### Computed elastic constant C11 and elastic constant C44 of selected crystals that contain iodine

This table gives the elastic constant C11 and elastic constant C44 of 9 crystals that contain iodine, as obtained from r2SCAN calculations carried out in GPAW.

| crystal | structure | C11 (GPa) | C44 (GPa) |
|---|---|---|---|
| KNaHI | P4mm | 29 | 0.47 |
| K2IBr | P4/mmm | 24 | 4.43 |
| Cs2SnI6 | Fm-3m | 15 | 7.44 |
| Cs2PtI6 | Fm-3m | 16 | 7.54 |
| Rb2PtI6 | Fm-3m | 17 | 7.88 |
| CsGeI3 | cubic perovskite | 44 | 10.42 |
| Cu2HgI4 | I-42m | 29 | 10.66 |
| Li2IBr | P4/mmm | 46 | 16.77 |
| CuI | zinc blende | 55 | 21.21 |

In most cases, a higher elastic constant C44 goes together with a higher elastic constant C11. The trend does not hold for Cs2PtI6 and KNaHI. Although Cs2PtI6 has the higher elastic constant C44 of the two (7.54 GPa against 0.47 GPa), its elastic constant C11 is lower than that of KNaHI (16 GPa against 29 GPa). The highest elastic constant C44 in the table belongs to CuI, with 21.21 GPa, and the lowest elastic constant C44 to KNaHI, with 0.47 GPa.